Calculated with PBE+D3(BJ) in GPAW, the formation energy and volume per atom of 10 crystals that contain selenium are collected in the table below.

| crystal | formation energy (eV/atom) | volume per atom (Å³) |
|---|---|---|
| Ta2W2Te3Se5 (P3m1) | -0.4702 | 21.94 |
| GeSn3Se4S4 (P3m1) | -0.3885 | 23.13 |
| ZrSn4TeSe9 (P3m1) | -0.5334 | 25.74 |
| Ta2Se3S (P3m1) | -0.8892 | 20.28 |
| Ta2Se3S (R3m) | -0.9086 | 20.57 |
| HfTa2MoSe8 (P3m1) | -0.8318 | 21.61 |
| TaBiSe2S2 (Cm) | -0.5262 | 23.92 |
| ReMoSe3S (P3m1) | -0.4630 | 18.85 |
| GeSnSe4 (C2/m) | -0.2521 | 23.84 |
| GeSeS (C2/m) | -0.2611 | 20.80 |

Across the table, the formation energy says little about the volume per atom. For the rest of the table the mean volume per atom is 21.14 Å³, compared with 24.24 Å³ for the 3 crystals that contain tin.

Calculations of this kind do not show whether all of these crystals can be made. Some exist only on paper.